Using VASP 6.6.1 with HSE06, we computed the electron affinity, ionisation energy and minimum direct gap of 16 films that contain gallium. The table gives the values. Before these calculations, all structures had already been relaxed with PBE.

| crystal | crystal structure | film | electron affinity (eV) | ionisation energy (eV) | minimum direct gap (eV) |
|---|---|---|---|---|---|
| Ga3InO6(100) | – | 12 Å, In at the surface | 4.2 | 7.777 | 3.558 |
| GaN(110) | zinc blende | 9.7 Å | 3.9 | 6.551 | 2.689 |
| AlGa2N3(11-20) | P3m1 | 8.0 Å | 3.6 | 6.382 | 2.884 |
| GaInP2(11-20) | P3m1 | 8.1 Å | 3.5 | 5.841 | 2.434 |
| GaP(110) | zinc blende | 9.7 Å | 4.1 | 5.778 | 2.411 |
| AlGaInAs3(100) | Imm2 | 4.2 Å | 3.5 | 5.614 | 2.157 |
| GaIn2As2P(11-20) | P3m1 | 6.3 Å | 4.3 | 5.487 | 1.460 |
| AlGaSbAs(11-20) | P3m1 | 8.5 Å | 3.7 | 5.463 | 1.787 |
| GaIn2SbP2(11-20) | P3m1 | 6.4 Å | 4.3 | 5.400 | 1.071 |
| Ga4InAs5(100) | Imm2 | 8.3 Å | 3.7 | 5.376 | 1.711 |
| GaIn2As3(11-20) | P3m1 | 8.6 Å | 3.9 | 5.350 | 1.494 |
| Ga2In2SbAsN2(11-20) | – | 8 Å, Sb at the surface | 4.3 | 5.249 | 0.996 |
| GaInSb2(11-20) | R3m | 4.5 Å | 3.6 | 5.245 | 1.886 |
| GaAlSb2(11-20) | R3m | 6.6 Å | 4.6 | 5.146 | 0.860 |
| Ga2SbAs(11-20) | P3m1 | 10.6 Å | 3.8 | 5.142 | 1.313 |
| GaSb(110) | zinc blende | 8.8 Å | 3.8 | 4.922 | 1.519 |

Of the crystals in the table, Ga3InO6(100) had the highest ionisation energy (7.777 eV) and GaSb(110) the lowest ionisation energy (4.922 eV). On the whole, the minimum direct gap tended to be larger where the ionisation energy was higher. GaIn2As2P(11-20) and GaInSb2(11-20) went against the tendency. The ionisation energy was higher for GaIn2As2P(11-20) (5.487 eV) than for GaInSb2(11-20) (5.245 eV), while the minimum direct gap of GaIn2As2P(11-20) (1.460 eV) was smaller than that of GaInSb2(11-20) (1.886 eV). Averaged over the 7 crystals that contain antimony, the ionisation energy was 5.224 eV. For the remaining crystals the mean was 6.017 eV.